Crystals that contain boron and their calculated density and volume per atom

For 10 crystals that contain boron, the density and volume per atom were obtained from r2SCAN calculations in VASP 6.6.1 and are collected in the following table. The values of the mean atomic mass follow from the formula of each crystal and are not computed quantities.

```
crystal,mean atomic mass (u),density (g/cm³),volume per atom (Å³)
BN (Fd-3m),12.41,2.9,7.01
BN (zinc blende),12.41,3.5,5.90
BAs (P-6m2),42.87,3.6,19.64
LaB6 (Pm-3m),29.11,4.7,10.22
LaB3N4 (Pm),28.42,4.9,9.65
Ga3BAs4 (Cm),64.96,5.3,20.28
BAs (CsCl type),42.87,5.6,12.60
AgB2 (P6/mmm),43.16,6.7,10.66
BBi (P6_3/mmc),109.89,8.7,20.97
TlB (zinc blende),107.59,8.9,20.17
```

A tendency for the mean atomic mass to be higher in crystals whose volume per atom is larger can be seen in the table. An exception is found for BAs (P-6m2) and AgB2. The volume per atom of BAs (P-6m2) is larger (19.64 Å³ against 10.66 Å³), yet its mean atomic mass is lower (42.87 u against 43.16 u).